# Computed mean nearest-neighbour distance and minimum direct gap for crystals that contain indium

For 15 crystals that contain indium, we calculated the mean nearest-neighbour distance and minimum direct gap with PBEsol in VASP, and the results are collected in the table below. The mean atomic mass is not a calculated quantity but follows directly from the chemical formula.

| crystal | structure | mean nearest-neighbour distance (Å) | minimum direct gap (eV) | mean atomic mass (u) |
|---|---|---|---|---|
| Al7InN8 | P-3m1 | 2.0346 | 3.79 | 25.98 |
| Al7InN8 | P3m1 | 1.9054 | 1.42 | 25.98 |
| Al3InN4 | Pmn2_1 | 1.9143 | 2.04 | 31.47 |
| Sc2Al3In2N7 | R3m | 2.1497 | 1.52 | 35.61 |
| In4Si3O12 | I-43d | 1.7514 | 1.32 | 38.71 |
| Ga3InO6 | R-3 | 1.9595 | 2.13 | 42.00 |
| AlGa2In2N5 | R-3m | 2.1509 | 1.29 | 46.61 |
| Al3In5N8 | P1 | 1.9722 | 0.81 | 47.94 |
| Cs2LiInCl6 | R-3m | 2.7438 | 3.35 | 60.03 |
| Rb2InAgCl6 | Fm-3m | 2.7564 | 0.76 | 60.63 |
| AlInCu2Se4 | P-3m1 | 2.3404 | 0.74 | 73.10 |
| NaInPI | R3m | 2.8327 | 1.15 | 73.92 |
| NaInSe2 | I4/mcm | 2.7780 | 1.38 | 73.94 |
| ZnIn2Se4 | I-4 | 2.5029 | 0.92 | 87.27 |
| InCu2BTe4 | I-4 | 2.4269 | 0.75 | 95.39 |

Among the crystals listed, the largest mean nearest-neighbour distance is found for NaInPI, at 2.8327 Å, while In4Si3O12 has the smallest, at 1.7514 Å. A higher mean atomic mass is, for most entries, accompanied by a larger mean nearest-neighbour distance.

One departure from this trend involves In4Si3O12 and Al7InN8 (P-3m1): although the mean atomic mass of In4Si3O12 is higher (38.71 u versus 25.98 u), its mean nearest-neighbour distance, 1.7514 Å, is smaller than that of Al7InN8 (P-3m1), 2.0346 Å. Similar mean atomic masses do not guarantee similar mean nearest-neighbour distances: AlInCu2Se4 and NaInPI have mean atomic masses of 73.10 u and 73.92 u but mean nearest-neighbour distances of 2.3404 Å and 2.8327 Å.

Whether each of these crystals can actually be made is not established by such calculations. Some are known only on paper.